The density of states near the Fermi level and substitution energy of 13 sulfur-doped crystals were calculated with PBEsol in Quantum ESPRESSO 7.5 and are listed below.

| crystal | crystal structure | defect | DOS within 0.4 eV of the Fermi level (states/eV per atom) | substitution energy (eV) |
|---|---|---|---|---|
| TaNb2N3 | Cm | S-doped, cell of 36 atoms | 0.093 | 2.289 |
| NbN | WC type | S-doped, cell of 36 atoms | 0.115 | 2.117 |
| Y2PCl3 | P4/mmm | S-doped, cell of 24 atoms | 0.132 | -2.240 |
| Zr4C3N | R-3m | S-doped, cell of 32 atoms | 0.194 | 1.475 |
| Ta4N5 | I4/m | S-doped, cell of 36 atoms | 0.214 | 2.540 |
| Zr2CN | R-3m | S-doped, cell of 28 atoms | 0.264 | 1.603 |
| ZrHf2CN2 | P3m1 | S-doped, cell of 24 atoms | 0.283 | 0.429 |
| Nb2MoN3 | P-6m2 | S-doped, cell of 24 atoms | 0.340 | 1.985 |
| ZrTiSeC | R3m | S-doped, cell of 28 atoms | 0.375 | -0.608 |
| Ti2CrCN2 | P-3m1 | S-doped, cell of 24 atoms | 0.406 | 0.584 |
| PdPtTe4 | P-3m1 | S-doped, cell of 24 atoms | 0.433 | 0.310 |
| Ti3CrN4 | P4/mmm | S-doped, cell of 32 atoms | 0.442 | 2.930 |
| WN | WC type | S-doped, cell of 36 atoms | 0.505 | 1.985 |

Density of states near the Fermi level: maximum 0.505 states/eV per atom (S-doped WN), minimum 0.093 states/eV per atom (S-doped TaNb2N3). The density of states near the Fermi level does not follow the substitution energy in any clear way. All defects are taken as neutral. The energies refer to exchange of atoms with the pure elements.